For 8 crystals of space group P4/mmm that contain nitrogen, we calculated the degree of spin polarisation near the Fermi level, density of states near the Fermi level and net spin moment per atom with LAK, using VASP. The results are collected in the table that follows. The atomic positions and cell shapes come from an earlier relaxation with PBE, a different method from the one used for the values themselves. The mean atomic mass was not computed in the calculations but derived from the formula.

```
crystal    mean atomic mass (u)  degree of spin polarisation (%)  DOS within 0.2 eV of the Fermi level (states/eV per atom)  net moment per atom (μB)
Mn6FePtN2                 60.86                                7                                                        0.6                      2.30
Mn6PtIrN2                 74.49                                4                                                        0.7                      2.17
Mn6PtRuN2                 65.38                               23                                                        0.7                      1.98
Fe2Co2N                   48.71                               80                                                        0.5                      1.82
TaMn6PtN2                 73.37                                4                                                        0.4                      1.79
HfCrN2                    64.62                               38                                                        0.3                      0.76
TaCrN2                    65.24                               21                                                        0.4                      0.68
ZrVN2                     42.55                               48                                                        0.3                      0.55
```

Crystals with a higher density of states near the Fermi level tend to have a larger net spin moment per atom as well. One exception is Mn6PtRuN2. Its density of states near the Fermi level of 0.7 states/eV per atom is higher than the 0.6 states/eV per atom of Mn6FePtN2, but its net spin moment per atom, at 1.98 μB, is smaller than that of Mn6FePtN2, at 2.30 μB.